Films with (100) faces, calculated surface energy and density of states near the Fermi level

We calculated surface energy and density of states near the Fermi level for 7 films with (100) faces with PBEsol. VASP was used for all runs. The results are listed below.

| crystal | crystal structure | film | surface energy (J/m²) | DOS within 0.2 eV of the Fermi level (states/eV per atom) |
|---|---|---|---|---|
| HfMoSi(100) | Pnma | 6.9 Å | 3.2 | 0.84 |
| TiW(100) | Cmmm | 7.9 Å | 2.8 | 1.26 |
| HfMoN2(100) | Pnnm | 5.0 Å | 2.3 | 0.77 |
| HfH2(100) | I4/mmm | 6.9 Å | 2.1 | 0.33 |
| PtSi(100) | Pnma | 11.2 Å | 1.8 | 0.28 |
| LaRu2As2(100) | I4/mmm | 8.4 Å | 1.6 | 0.71 |
| YVAl6(100) | I4mm | 6.0 Å | 1.5 | 0.71 |

Where the surface energy is higher, the density of states near the Fermi level is mostly higher too. The tendency does not hold for PtSi(100) and YVAl6(100). Here PtSi(100) has the higher surface energy, 1.8 J/m² against 1.5 J/m², but a lower density of states near the Fermi level, 0.28 states/eV per atom against 0.71 states/eV per atom. HfMoSi(100) and YVAl6(100) mark the two ends of the surface energy range. The value is 3.2 J/m² for HfMoSi(100) and 1.5 J/m² for YVAl6(100).